The table below lists 16 films with (100) faces together with their surface energy, mean nearest-neighbour distance and density of states near the Fermi level, all of which were calculated with PBEsol in VASP 6.6.1.

| crystal | crystal structure | film | surface energy (J/m²) | mean nearest-neighbour distance (Å) | DOS within 0.2 eV of the Fermi level (states/eV per atom) |
|---|---|---|---|---|---|
| Y2AlNi2(100) | Immm | 6.2 Å | 1.53 | 2.54 | 0.847 |
| Pd4SiGe(100) | C2/m | 9.9 Å | 1.14 | 2.42 | 0.376 |
| Al6Co2RhRu3(100) | P2/m | 18.6 Å | 2.56 | 2.50 | 0.653 |
| W2MoSi6(100) | C2/m | 7.8 Å | 2.70 | 2.54 | 0.531 |
| Ti7C2N5(100) | C2/m | 9.4 Å | 2.24 | 2.02 | 0.334 |
| AgAuPdSn(100) | Pmn2_1 | 4.7 Å | 0.91 | 2.79 | 0.480 |
| Nb2Mo3(100) | C2/m | 12.9 Å | 2.95 | 2.63 | 0.678 |
| AlCo2Ni(100) | I4/mmm | 3.5 Å | 2.44 | 2.35 | 1.044 |
| RuRe3(100) | Imm2 | 8.2 Å | 3.69 | 2.57 | 0.770 |
| HfNi4W(100) | C2/m | 15.6 Å | 2.60 | 2.51 | 0.635 |
| VNi3(100) | I4/mmm | 3.5 Å | 2.95 | 2.34 | 1.546 |
| CuSnO2(100) | P4/nmm | 7.6 Å | 0.51 | 2.01 | 0.379 |
| NbMo(100) | Cmmm | 4.8 Å | 3.25 | 2.65 | 1.405 |
| PtRuRe2Si2(100) | Pmn2_1 | 3.9 Å | 2.42 | 2.39 | 0.778 |
| K2Au3(100) | Immm | 9.7 Å | 0.44 | 2.93 | 0.170 |
| Fe4Ni(100) | C2/m | 5.7 Å | 3.19 | 2.36 | 1.085 |

The two ends of the table in density of states near the Fermi level are VNi3(100), with 1.546 states/eV per atom, and K2Au3(100), with 0.170 states/eV per atom, the former having the highest density of states near the Fermi level and the latter the lowest density of states near the Fermi level. The table suggests that the surface energy follows the density of states near the Fermi level in the same direction, so that a higher density of states near the Fermi level generally goes along with a higher surface energy. Compare Y2AlNi2(100) with W2MoSi6(100): Y2AlNi2(100) has the higher density of states near the Fermi level, 0.847 states/eV per atom against 0.531 states/eV per atom, while its surface energy of 1.53 J/m² is lower than the 2.70 J/m² of W2MoSi6(100). Another case runs against the tendency too. The density of states near the Fermi level of AlCo2Ni(100) is higher than that of Nb2Mo3(100), 1.044 states/eV per atom as against 0.678 states/eV per atom, but AlCo2Ni(100) shows a lower surface energy, 2.44 J/m² as opposed to 2.95 J/m². The 5 crystals that contain nickel have a mean density of states near the Fermi level of 1.031 states/eV per atom, compared with 0.596 states/eV per atom for the remaining ones.